Here 7 crystals of 5 elements are compared by their minimum direct gap, mean nearest-neighbour distance and minimum optical phonon frequency, each value calculated with PBEsol as implemented in VASP.

```
crystal             minimum direct gap (eV)  mean nearest-neighbour distance (Å)  min. optical phonon at Γ (cm⁻¹)
KPH2SO3 (Cm)                          4.696                               1.5030                             82.9
NaLiMoSnO6 (R3)                       2.565                               1.9773                            -30.7
KCaZrNbO6 (F-43m)                     2.346                               2.1614                           -182.6
NaCdCO3F (P-6m2)                      2.099                               1.7298                           -190.1
SrLiHfBiO6 (F-43m)                    1.782                               2.2093                           -210.2
LiLaHfTiO6 (F-43m)                    2.405                               2.1096                           -226.7
CsCdHCO3 (P-6m2)                      0.586                               1.7443                           -256.9
```

Of all entries, KPH2SO3 shows the largest minimum direct gap (4.696 eV), while CsCdHCO3 shows the smallest (0.586 eV). As a rule, though not without exceptions, a higher minimum optical phonon frequency goes together with a larger minimum direct gap in this table. Compare NaCdCO3F with LiLaHfTiO6. With -190.1 cm⁻¹ against -226.7 cm⁻¹, NaCdCO3F has the higher minimum optical phonon frequency, and still its minimum direct gap is smaller: 2.099 eV against 2.405 eV.

Look at the sign of each phonon frequency in the table. A negative sign indicates an imaginary frequency, and this means the structure is unstable in the present form.